Calculated band gap, mean nearest-neighbour distance and surface energy of 9 films that contain antimony (PBE, GPAW).

| crystal | crystal structure | film | band gap (eV) | mean nearest-neighbour distance (Å) | surface energy (J/m²) |
|---|---|---|---|---|---|
| BaPtSb(11-20) | P-6m2 | 11.5 Å | 0.00 | 2.90 | 0.680 |
| CrSb2(101) | I4/mcm | 10.8 Å | 0.00 | 2.75 | 0.597 |
| GaSb(110) | zinc blende | 6.6 Å | 0.15 | 2.68 | 0.475 |
| GaBSb2(11-20) | R3m | 8.1 Å | 0.31 | 2.37 | 0.384 |
| Ga2BiSb(110) | I-42d | 8.9 Å | 0.32 | 2.71 | 0.376 |
| BaCdSbF(100) | P4/nmm | 7.0 Å | 0.46 | 2.72 | 0.486 |
| AlSb(110) | zinc blende | 8.8 Å | 0.79 | 2.68 | 0.544 |
| AlInSbP(11-20) | P3m1 | 8.5 Å | 0.93 | 2.51 | 0.233 |
| B2SbAs(11-20) | P3m1 | 3.6 Å | 0.94 | 2.03 | 0.789 |

The largest mean nearest-neighbour distance belongs to BaPtSb(11-20), at 2.90 Å. The smallest mean nearest-neighbour distance belongs to B2SbAs(11-20), at 2.03 Å. In most cases a crystal with a larger mean nearest-neighbour distance has a smaller band gap. The trend does not hold for BaCdSbF(100) and GaSb(110). BaCdSbF(100) has the larger mean nearest-neighbour distance, 2.72 Å against 2.68 Å, but its band gap is larger, 0.46 eV against 0.15 eV. Although CrSb2(101) and BaCdSbF(100) have almost equal mean nearest-neighbour distance (2.75 Å, 2.72 Å), the band gap is 0.00 eV for CrSb2(101) and 0.46 eV for BaCdSbF(100).